We calculated the density of states near the Fermi level and mean nearest-neighbour distance of 8 crystals of three elements with PBEsol. The calculations were run in VASP, and the results are collected in the table below. The mean atomic mass listed here follows from the formula alone and is not an output of the calculations.

| crystal | structure | DOS within 0.2 eV of the Fermi level (states/eV per atom) | mean nearest-neighbour distance (Å) | mean atomic mass (u) |
|---|---|---|---|---|
| PrInPt4 | F-43m | 1.72 | 2.82 | 172.67 |
| TiMoH | Amm2 | 0.67 | 1.91 | 48.27 |
| ZrV3C4 | Pm-3m | 0.55 | 2.14 | 36.51 |
| Zr2PdSb3 | P-4m2 | 0.54 | 2.89 | 109.02 |
| NiAg2Sn | Pmm2 | 0.48 | 2.76 | 98.29 |
| Sr2CdPt2 | Immm | 0.44 | 2.89 | 135.56 |
| MnAl2B6 | C2/m | 0.28 | 1.90 | 19.31 |
| BaTiS3 | P6_3/mmc | 0.26 | 2.59 | 56.28 |

Broadly, the mean nearest-neighbour distance follows the mean atomic mass: a higher mean atomic mass mostly goes with a larger mean nearest-neighbour distance. One exception is PrInPt4. Its mean atomic mass is higher than that of Zr2PdSb3 (172.67 u against 109.02 u), yet its mean nearest-neighbour distance is smaller (2.82 Å against 2.89 Å).